### The shear modulus and mean nearest-neighbour distance of crystals that contain germanium from calculation

For 9 crystals that contain germanium, the table gives the shear modulus and mean nearest-neighbour distance as calculated with PET-MAD-S 1.6 in UPET 0.3.1. The mean atomic mass follows from the formula and is not a calculated result.

| crystal | structure | shear modulus (GPa) | mean nearest-neighbour distance (Å) | mean atomic mass (u) |
|---|---|---|---|---|
| AgGeF6 | P-1 | 16 | 1.840 | 36.81 |
| Li2WGeO6 | P4/m | 111 | 1.973 | 36.63 |
| Si12Ge3Sn | R3m | 49 | 2.381 | 42.10 |
| ZnGeAs2 | I-42d | 39 | 2.448 | 71.96 |
| Si5GeSn2 | P3m1 | 35 | 2.455 | 56.31 |
| TaVGe | P3m1 | 48 | 2.574 | 101.51 |
| HfNbGe2 | P4/mmm | 54 | 2.657 | 104.16 |
| HfNbGe4 | F222 | 92 | 2.673 | 93.65 |
| Ge3SeS2 | P-3m1 | 36 | 2.735 | 60.16 |

Among these crystals, Li2WGeO6 has the highest shear modulus, at 111 GPa, and AgGeF6 the lowest shear modulus, at 16 GPa. No clear relation between shear modulus and mean atomic mass appears in these data.